## Computed density and mean nearest-neighbour distance for crystals of space group P3m1 that contain selenium

Below are density and mean nearest-neighbour distance of 12 crystals of space group P3m1 that contain selenium, calculated with rev-vdW-DF2 using VASP 6.6.1.

\begin{tabular}{lrr}
\hline
crystal & density (g/cm³) & mean nearest-neighbour distance (Å) \\
\hline
ZrMoTe3Se & 6.804 & 2.7521 \\
Ta3WTe6Se2 & 9.032 & 2.7391 \\
Si2Te5SeC & 5.900 & 2.7268 \\
HgCdSe2 & 6.591 & 2.6763 \\
NbMo3Te5Se3 & 7.327 & 2.6604 \\
ZrWSnSe6 & 6.726 & 2.6600 \\
Zr2Se3S & 5.114 & 2.6526 \\
TiMoSnSe6 & 6.016 & 2.6137 \\
TaReTeSe3 & 9.020 & 2.5986 \\
HfWSe3S & 7.998 & 2.5704 \\
TiSn3SeS7 & 4.333 & 2.5656 \\
NbReSe2S2 & 7.030 & 2.4827 \\
\hline
\end{tabular}

Sorting by the density does not sort the mean nearest-neighbour distance in any clear way. ZrMoTe3Se has the largest mean nearest-neighbour distance (2.7521 Å), NbReSe2S2 the smallest (2.4827 Å).